Exercise: volume per atom and density for a set of crystals that contain tin

The values in the table were not taken from experiment but calculated with rev-vdW-DF2 in VASP 6.6.1: they gave the volume per atom and density of 9 crystals that contain tin. Unlike the other columns, the mean atomic mass was not calculated but taken from the chemical formula.

| crystal | structure | volume per atom (Å³) | density (g/cm³) | mean atomic mass (u) |
|---|---|---|---|---|
| HfSnSe4 | P2/m | 25.852 | 6.56 | 102.2 |
| GeSn3Te8 | P2/m | 30.378 | 6.60 | 120.8 |
| GeSn3O4 | P4/mmm | 15.838 | 6.46 | 61.6 |
| Ga2Sn2Te5 | P-3m1 | 29.367 | 6.38 | 112.8 |
| Sn5PbO6 | P4mm | 18.369 | 6.76 | 74.7 |
| SnC | zinc blende | 16.277 | 6.67 | 65.4 |
| SnPbO2 | Pmma | 19.367 | 7.67 | 89.5 |
| RuSnN2 | R3m | 15.226 | 6.76 | 61.9 |
| SnPbSO2 | P4/mmm | 17.229 | 7.52 | 78.0 |

At one end of the range stood GeSn3Te8, with a volume per atom of 30.378 Å³, the largest volume per atom in the table. At the other end stood RuSnN2, with 15.226 Å³. As a rule, though not without exceptions, the crystals with the higher mean atomic mass were also those with the larger volume per atom. This did not hold for RuSnN2 and GeSn3O4. Although the mean atomic mass was higher for RuSnN2 (61.9 u) than for GeSn3O4 (61.6 u), the volume per atom of RuSnN2 (15.226 Å³) was smaller than that of GeSn3O4 (15.838 Å³). For the 4 entries that contain oxygen, the mean volume per atom came to 17.701 Å³, whereas the other entries gave 23.420 Å³.